Below are 8 crystals of the CsCl type that contain cobalt with their volume per atom and degree of spin polarisation near the Fermi level. All values were calculated with PBEsol using the unnamed plane-wave code.

```
crystal  volume per atom (Å³)  degree of spin polarisation (%)
TaCo                    14.04                              0.8
CoGe                    11.98                             46.6
CoSi                    10.43                             54.4
CoRu                    12.02                             51.7
NbCo                    14.11                             13.3
CoSn                    14.95                             59.1
CoPt                    13.10                             82.2
CoW                     13.10                             38.2
```

The degree of spin polarisation near the Fermi level does not follow the volume per atom in any clear way here. Values of volume per atom range from 10.43 Å³ for CoSi to 14.95 Å³ for CoSn.